**Calculated mean nearest-neighbour distances for crystals of space group R-3m that contain carbon**

For 11 crystals of space group R-3m that contain carbon, mean nearest-neighbour distances were computed using PET-OMat-S in UPET, and the results are collected below. The column for mean atomic mass is taken from the formula of each crystal.

| crystal | mean nearest-neighbour distance (Å) | mean atomic mass (u) |
|---|---|---|
| Tl4C3 | 2.348 | 122 |
| Ta5C2N3 | 2.200 | 97 |
| Hf3NbC4 | 2.297 | 85 |
| Ta3Nb2C5 | 2.236 | 79 |
| NbWC2 | 2.206 | 75 |
| ZrMoC2 | 2.237 | 53 |
| Zr5CN4 | 2.299 | 52 |
| Zr2HC | 2.320 | 49 |
| Na6TeC | 2.763 | 35 |
| CaCN2 | 1.549 | 20 |
| Mg3ZnC4N8 | 1.479 | 19 |

For these entries, mean atomic mass and mean nearest-neighbour distance appear unrelated.